## Crystals of space group P3m1 that contain tellurium: minimum direct gaps

The table collects rVV10 results from Quantum ESPRESSO for the minimum direct gaps of 9 crystals of space group P3m1 that contain tellurium. A relaxation with rev-vdW-DF2 provides the crystal structures used here. Only the mean atomic mass derives from the formula itself, not from the calculations.

| crystal | mean atomic mass (u) | minimum direct gap (eV) |
|---|---|---|
| ScGe2SbTe5 | 105.55 | 0.365 |
| Mo4Te7Se | 113.00 | 0.617 |
| Y2GeSb2Te7 | 115.60 | 0.578 |
| Ge2BiAsTe5 | 118.57 | 0.365 |
| W2Mo2Te5Se3 | 119.54 | 0.758 |
| Ge2BiSbTe5 | 123.78 | 0.387 |
| W2Mo2Te7Se | 127.65 | 0.674 |
| GeBi2Sb2Te7 | 135.61 | 0.218 |
| W4Te7Se | 142.29 | 0.635 |

Of all crystals listed, W2Mo2Te5Se3 shows the largest minimum direct gap, at 0.758 eV, while GeBi2Sb2Te7 shows the smallest, at 0.218 eV. We find no clear connection between the mean atomic mass and the minimum direct gap of these crystals. Close agreement in mean atomic mass, 118.57 u for Ge2BiAsTe5 and 119.54 u for W2Mo2Te5Se3, comes with a clear difference in minimum direct gap, 0.365 eV and 0.758 eV. Crystals that contain selenium, 4 in number, reach a mean minimum direct gap of 0.671 eV, while the others reach 0.383 eV.